Results for single layers that contain sulfur: ionisation energy, electron affinity and band gap

Collected below are the ionisation energy, electron affinity and band gap of 15 single layers that contain sulfur, obtained from LAK calculations carried out with VASP 6.6.1. The structures used here are those obtained from a preceding relaxation with PBE.

| crystal | ionisation energy (eV) | electron affinity (eV) | band gap (eV) |
|---|---|---|---|
| ZrPb3S8 | 7.06 | 6.7 | 0.4 |
| TiSnS4 | 6.92 | 6.3 | 0.7 |
| Bi4Te3S3 | 5.68 | 4.8 | 0.9 |
| ZrSnS4 | 7.10 | 6.2 | 0.9 |
| HfSnS4 | 7.12 | 6.1 | 1.0 |
| ZrTiPt2S8 | 6.43 | 5.4 | 1.1 |
| ZrHf2TiS8 | 6.75 | 5.6 | 1.1 |
| TiSn2S6 | 6.94 | 5.8 | 1.1 |
| Sn2Se3S | 6.53 | 5.2 | 1.3 |
| MoS3 | 6.89 | 5.5 | 1.4 |
| Sb2S3 | 5.64 | 4.0 | 1.6 |
| Ge2SeS | 4.74 | 3.0 | 1.7 |
| ZrHf3S8 | 6.91 | 5.1 | 1.8 |
| Sc4Se3S3 | 7.01 | 4.9 | 2.1 |
| ZnS | 6.30 | 3.0 | 3.3 |

Of the crystals listed, ZnS has the largest band gap, at 3.3 eV, and ZrPb3S8 the smallest, at 0.4 eV. A larger electron affinity generally goes along with a smaller band gap in this table. Counter to this trend, the electron affinity of MoS3 (5.5 eV) is larger than that of Bi4Te3S3 (4.8 eV), and yet the band gap of MoS3 (1.4 eV) is larger than that of Bi4Te3S3 (0.9 eV).